For 9 crystals of the CsCl type, the elastic constant C11, Fermi velocity and elastic constant C12 were calculated with PBEsol using GPAW 26.7.0. The values are given below.

| crystal | C11 (GPa) | mean Fermi velocity (×10⁵ m/s) | C12 (GPa) |
|---|---|---|---|
| NaZn | 17.19 | 9.72 | 21.9 |
| InPb | 41.75 | 13.25 | 49.2 |
| LiPd | 103.24 | 7.38 | 74.9 |
| AlFe | 276.41 | 3.21 | 148.2 |
| CoAg | 147.74 | 3.10 | 165.9 |
| ZnRh | 261.38 | 4.56 | 166.2 |
| ZnCo | 213.31 | 2.11 | 170.9 |
| ZnIr | 295.56 | 4.63 | 208.4 |
| VRu | 346.31 | 3.07 | 236.8 |

The highest Fermi velocity in the table is found for InPb (13.25 ×10⁵ m/s), and the lowest Fermi velocity for ZnCo (2.11 ×10⁵ m/s). A higher elastic constant C12 mostly goes together with a lower Fermi velocity in this table. Exceptions exist, such as ZnIr compared with CoAg. The elastic constant C12 of ZnIr (208.4 GPa) is higher than that of CoAg (165.9 GPa), but its Fermi velocity (4.63 ×10⁵ m/s) is higher than 3.10 ×10⁵ m/s. A steady increase in Fermi velocity is seen when one element is replaced by the next one down its group: ZnCo 2.11 ×10⁵ m/s, ZnRh 4.56 ×10⁵ m/s, ZnIr 4.63 ×10⁵ m/s.